Values of formation energy, Young's modulus and Debye temperature for crystals that contain nitrogen

This table covers 9 crystals that contain nitrogen. For each crystal it gives formation energy, Young's modulus and Debye temperature, as calculated with MACE-MPA-0+D3(BJ) in MACE.

```
crystal      structure  formation energy (eV/atom)  Young's modulus (GPa)  elastic Debye temperature (K)
Sc3InN4           Cmmm                       −1.56                    352                            746
YAlGaN3           P2_1                       −1.26                    178                            527
TiSi2GeN4O2         P1                       −1.48                    110                            521
Zr3Ge3N8          Imm2                       −0.71                    168                            475
SiGeSnN4        P2_1/m                       −0.42                    149                            471
YAlN2             P3m1                       −1.35                    105                            417
HfSiN2O             Cc                       −1.93                    128                            406
Ti2N2O          Cmc2_1                       −1.86                     56                            370
Si3Pb3N8           P-6                       −0.07                     84                            296
```

A higher Debye temperature mostly goes with a higher Young's modulus. This is a tendency, not a strict rule. The tendency fails for TiSi2GeN4O2 and SiGeSnN4. The Debye temperature is 521 K for TiSi2GeN4O2 and 471 K for SiGeSnN4. The Young's modulus is 110 GPa for TiSi2GeN4O2 and 149 GPa for SiGeSnN4, so that of TiSi2GeN4O2 is lower.